### Crystals that contain aluminium: Fermi velocity and density of states near the Fermi level

Below are calculated values of the Fermi velocity and density of states near the Fermi level for 6 crystals that contain aluminium. The method throughout was PW91, run in VASP. These runs used structures relaxed previously with PBEsol. No calculation was needed for the mean atomic mass, which is fixed by the formula.

| crystal | structure | mean Fermi velocity (×10⁵ m/s) | mean atomic mass (u) | DOS within 0.2 eV of the Fermi level (states/eV per atom) |
|---|---|---|---|---|
| Al3Cu | C2/m | 11.1 | 36.1 | 0.35 |
| AlAg | R-3m | 9.5 | 67.4 | 0.35 |
| AlInAs2 | P4/mmm | 9.5 | 72.9 | 0.35 |
| Al2NiCu | Imm2 | 6.8 | 44.1 | 0.37 |
| SrAlGa | P-6m2 | 4.7 | 61.4 | 0.53 |
| VAlAsN | P3m1 | 3.0 | 41.7 | 0.55 |

By and large, the density of states near the Fermi level falls as the Fermi velocity rises. Crystals whose Fermi velocity is higher tend to have a density of states near the Fermi level that is lower.